This page collects maximum shift of a host atom and density of states near the Fermi level for 12 silicon vacancies. All values come from PBE calculations in the unnamed plane-wave code.

| crystal | crystal structure | defect | max. shift of a host atom (Å) | DOS within 0.4 eV of the Fermi level (states/eV per atom) |
|---|---|---|---|---|
| Si5GeC4 | Imm2 | Si vacancy (next to 2 C), cell of 29 atoms | 0.4 | 0.146 |
| Si5Sn3 | R3m | Si vacancy (site 5 of 5), cell of 31 atoms | 0.4 | 0.169 |
| V2Si3C5 | P3m1 | Si vacancy (site 2 of 3), cell of 39 atoms | 0.3 | 0.437 |
| ScNbSi2 | Pmc2_1 | Si vacancy (next to 4 Nb, 3 Sc and 2 Si), cell of 31 atoms | 0.2 | 0.432 |
| Ti3MoSi8 | Imm2 | Si vacancy (next to 2 Mo, 4 Si and 2 Ti), cell of 35 atoms | 0.2 | 0.359 |
| Co4NiSi10 | C2/m | Si vacancy (site 5 of 5), cell of 29 atoms | 0.2 | 0.341 |
| GdScSi2 | Amm2 | Si vacancy (site 1 of 2), cell of 27 atoms | 0.2 | 0.709 |
| TiReSi | P-62m | Si vacancy (6-fold site), cell of 26 atoms | 0.2 | 0.588 |
| Co2NiSi6 | Immm | Si vacancy (4-fold site), cell of 35 atoms | 0.1 | 0.321 |
| HfSi | Pnma | Si vacancy, cell of 31 atoms | 0.1 | 0.413 |
| Nb3WSi8 | Immm | Si vacancy (site 1 of 3), cell of 35 atoms | 0.1 | 0.371 |
| CoNi3Si8 | R-3m | Si vacancy (site 1 of 4), cell of 35 atoms | 0.1 | 0.255 |

Of all crystals in the table, the Si vacancy in GdScSi2 has the highest density of states near the Fermi level (0.709 states/eV per atom) and the Si vacancy in Si5GeC4 the lowest (0.146 states/eV per atom). Sorting by density of states near the Fermi level does not bring the maximum shift of a host atom values into any clear order.